For 13 crystals of three elements, we calculated the band gaps with HSEsol, using the unnamed code. The results are collected in the table. For the structure relaxation, r2SCAN was used, which is not the method behind the values shown here. The mean atomic mass in the table is not a result of the calculations. It follows directly from the chemical formula.

| crystal | structure | band gap (eV) | mean atomic mass (u) |
|---|---|---|---|
| MgCu4P2 | P4_2/mnm | 0.000 | 48.6 |
| TaPd3Rh5 | Imm2 | 0.000 | 112.8 |
| Pd3Rh5Mo | Imm2 | 0.000 | 103.3 |
| In3Sb2P | P3m1 | 0.000 | 103.2 |
| GeSb2S4 | I-4m2 | 0.000 | 63.5 |
| LaCN | C2/m | 0.885 | 55.0 |
| W2MoO9 | Cmmm | 1.201 | 50.6 |
| Si7SnC8 | P3m1 | 1.627 | 25.7 |
| VCu3O4 | I-42m | 1.744 | 38.2 |
| Zn2SeS | I-42d | 2.695 | 60.4 |
| Li2CuO2 | Immm | 2.838 | 21.9 |
| MgIn2O4 | spinel | 3.435 | 45.4 |
| MgSiO3 | P2_1/c | 6.613 | 20.1 |

The mean atomic mass and the band gap tend to move in opposite directions in this table, although not every pair of crystals follows the pattern. One exception is Zn2SeS, whose mean atomic mass of 60.4 u is higher than the 48.6 u of MgCu4P2, whilst its band gap, 2.695 eV, is larger than 0.000 eV. Among the crystals in the table, 5 contain oxygen. Their mean band gap is 3.166 eV, compared with 0.651 eV for all others.